Here are 12 crystals of space group R3m that contain tin with their mean nearest-neighbour distance, formation energy and density. The values were calculated with PBE, using VASP. Only the mean atomic mass is not a calculated value here. It is taken from the formula of each crystal. One caution: a calculation of this kind does not show that a crystal can be made. Some of the ones here exist only on paper.

```
crystal,mean nearest-neighbour distance (Å),mean atomic mass (u),formation energy (eV/atom),density (g/cm³)
SnPb6Te6Se,3.223,157.6,-0.41,7.6
MgSnN2,2.065,42.8,-0.23,4.9
Cd4SnTeSe4,2.903,101.2,-0.43,6.6
BeSnAs2,2.410,69.4,-0.10,5.0
GeSn2Pb,2.766,129.3,0.12,6.1
Si9Ge2Sn3,2.450,53.9,0.13,3.8
Ge2Sn3Pb9,2.893,169.0,0.22,7.1
Sn2Pb2SeS3,2.939,103.4,-0.48,6.4
Si5Ge2Sn,2.411,50.5,0.08,3.7
Si4GeSn2,2.475,60.3,0.16,4.0
MgSn4O5,2.162,57.9,-1.26,5.0
Cu4SnSb10,2.568,106.0,0.16,5.3
```

The mean nearest-neighbour distance ranges from 2.065 Å for MgSnN2 up to 3.223 Å for SnPb6Te6Se. There is a tendency for a higher mean atomic mass to go with a larger mean nearest-neighbour distance. It is a tendency, not a strict rule. The tendency does not hold for BeSnAs2 and Si9Ge2Sn3. Although BeSnAs2 has a higher mean atomic mass (69.4 u against 53.9 u), its mean nearest-neighbour distance (2.410 Å) is smaller than that of Si9Ge2Sn3 (2.450 Å).